Distance to the site's neighbours and change in volume per atom calculated for point defects in crystals that contain arsenic

We calculated the distance to the site's neighbours and change in volume per atom of 15 point defects in crystals that contain arsenic with PET-OMAD-S in UPET 0.3.1. The results are collected in the table.

```
crystal      crystal structure                                                               defect  mean distance to neighbours (Å)  change in volume (%)
Ga6InSb5As2                R3m                                                               20% Se                            2.547                -1.360
Ga5InBAs7                  R3m                                                                5% Be                            2.270                -1.039
GaAlAs2                     Cm  Ge-doped, −0.8% biaxial strain in the (100) plane, cell of 32 atoms                            2.409                 0.277
GaInAsP                     Cm                                           Hg-doped, cell of 36 atoms                            2.524                -0.234
In6SbAsP4                   Cm                                                               25% Se                            2.755                 3.907
In3SbAs2                  P3m1                                            S-doped, cell of 24 atoms                            2.660                -2.081
Al2Ga2Sb3As                R3m                                                             8.33% Sn                            2.601                 0.243
Al2SbAs                    R3m                                                               25% Si                            2.436                -2.935
AlGaAsN                   Pmm2                                                                25% C                            1.982                 0.407
Nb2AsC                P6_3/mmc                                                                25% B                            2.263                 0.883
In3As2P                   Imm2                                                             6.67% Ge                            2.432                -1.272
WMoAsP3                     Cm                                                               25% Se                            2.570                 0.333
Ga3AsP2                     Cm                                                             16.7% Hg                            2.506                 3.070
Al7Sb6As                   R3m                                                             3.57% Zn                            2.601                -0.105
AlInAs2                  P-3m1                                                             12.5% Sn                            2.955                 3.638
```

In6SbAsP4 with 25% Se shows the largest change in volume per atom in the table, 3.907 %, while Al2SbAs with 25% Si shows the smallest, -2.935 %. No clear link between the distance to the site's neighbours and the change in volume per atom is apparent in these data. The distance to the site's neighbours hardly distinguishes Hg-doped GaInAsP from Ga3AsP2 with 16.7% Hg, at 2.524 Å and 2.506 Å. The change in volume per atom, at -0.234 % and 3.070 %, does.